**Distance to the site's neighbours and change in volume per atom of point defects in crystals that contain mercury**

Here we turn to 18 point defects in crystals that contain mercury. Their distance to the site's neighbours and change in volume per atom, as calculated with PBE in VASP 6.6.1, are listed in the table that follows.

| crystal | crystal structure | defect | mean distance to neighbours (Å) | change in volume (%) |
|---|---|---|---|---|
| HgCdTe2 | P-4m2 | 25% Al | 2.7325 | -0.323 |
| ZnCdHg2Te4 | Pmm2 | Ga-doped, cell of 32 atoms | 2.7309 | -0.386 |
| CdHg2S3 | P3m1 | Cu-doped, cell of 24 atoms | 2.3413 | -3.305 |
| Zn3HgS4 | P3m1 | 6.25% Br, +0.75% biaxial strain in the (0001) plane | 2.8570 | 2.621 |
| MgHg4S5 | R3m | In-doped, cell of 30 atoms | 2.5259 | 0.780 |
| Zn2Cd2HgS5 | R3m | 6.67% Bi | 2.7034 | 3.317 |
| CdHg3Te4 | P-43m | 25% As | 2.6358 | -6.058 |
| Mg5Hg3 | P6_3/mcm | Al-doped, cell of 32 atoms | 3.0461 | -0.427 |
| RbHg4As3 | P4/mmm | 16.7% Se | 2.4326 | 5.292 |
| HgTe | zinc blende | 6.25% Sb | 2.7669 | -0.455 |
| ZnHgS2 | Cm | Mg-doped, cell of 36 atoms | 2.5044 | -0.784 |
| Cd3Hg2Te5 | R3m | 16.7% Ga | 2.7702 | -0.335 |
| Zn5Hg3Se8 | Pm | 12.5% As | 2.5369 | -0.634 |
| Cd3Hg4Te7 | R3m | 4.76% P | 2.5412 | -1.737 |
| ZnHg2Te2Se | I-4m2 | 25% P | 2.4326 | -6.437 |
| HgCdSe2 | P3m1 | S-doped, cell of 36 atoms | 2.6039 | -0.740 |
| KHgSb | P-6m2 | Ag-doped, cell of 24 atoms | 2.7262 | -0.994 |
| InHg | R-3m | 25% Zn | 3.0696 | -4.625 |

Comparing the distance to the site's neighbours with the change in volume per atom, we find no clear pattern connecting the two for these crystals. The change in volume per atom is largest for RbHg4As3 with 16.7% Se, where it reaches 5.292 %, and smallest for ZnHg2Te2Se with 25% P, where it comes to -6.437 %.